## Formation energy, volume per atom and effective hole mass of crystals that contain beryllium from calculation

Below are 12 crystals that contain beryllium. For each one, Quantum ESPRESSO calculations at the PBEsol level give the formation energy, volume per atom and effective hole mass shown.

```
crystal     structure  formation energy (eV/atom)  volume per atom (Å³)  hole mass (mₑ)
MgBeSe2          P3m1                       -0.90                  21.3            0.53
Zn2BeSe2S        Imm2                       -0.75                  19.4            0.33
LaScBe2O5          Cc                       -3.15                  10.9            1.23
Zn3Be2Se4S      I-4m2                       -0.73                  19.4            0.34
CsBe2BO3F2        R32                       -2.88                  13.5            2.52
BePb3SeS3         R3m                       -0.40                  27.4            0.58
BeO         rock salt                       -2.40                   5.9            0.96
BeCdSeS          Pmm2                       -0.69                  20.4            0.34
ZnBe6CdO8        Imm2                       -2.23                   8.9            1.31
BeCd2SeS2        Imm2                       -0.70                  21.7            0.32
ZnBe2F6          C222                       -2.89                  15.0            3.67
Zn2BeS3          Imm2                       -0.91                  17.4            0.45
```

Of all entries, ZnBe2F6 shows the largest effective hole mass (3.67 mₑ) and BeCd2SeS2 the smallest (0.32 mₑ). You can see a tendency for the formation energy to be lower where the effective hole mass is larger. BePb3SeS3 does not fit this tendency: its effective hole mass is larger than that of Zn2BeSe2S (0.58 mₑ against 0.33 mₑ), yet its formation energy is higher, -0.40 eV/atom against -0.75 eV/atom. Split the table into the 6 crystals that contain sulfur and the rest. The mean effective hole mass is 0.39 mₑ in the first group and 1.70 mₑ in the second.